Using PBE in VASP 6.6.1, we computed the maximum atomic spin moment and distance to the site's neighbours of 7 calcium-doped crystals. The table summarizes what came out.

```
crystal	crystal structure	defect	max. spin moment of an atom (μB)	mean distance to neighbours (Å)
ZrFe2PbO6	R3	Ca-doped, cell of 40 atoms	3.74	2.4204
ScAl3N4	Cm	Ca-doped, cell of 32 atoms	0.36	2.2153
K2TiF6	P-3m1	Ca-doped, cell of 27 atoms	0.31	2.9553
ScAlN2	P3m1	Ca-doped, cell of 36 atoms	0.28	2.2435
LaLuSO2	P3m1	Ca-doped, +1.5% biaxial strain in the (0001) plane, cell of 35 atoms	0.16	2.4380
BaNaPdH3	P6_3/mmc	Ca-doped, cell of 36 atoms	0.07	2.3552
LuY2ScO6	R3	Ca-doped, cell of 40 atoms	0.06	2.3918
```

There is no clear connection here between maximum atomic spin moment and distance to the site's neighbours. The largest maximum atomic spin moment in the table belongs to Ca-doped ZrFe2PbO6, and the smallest maximum atomic spin moment belongs to Ca-doped LuY2ScO6.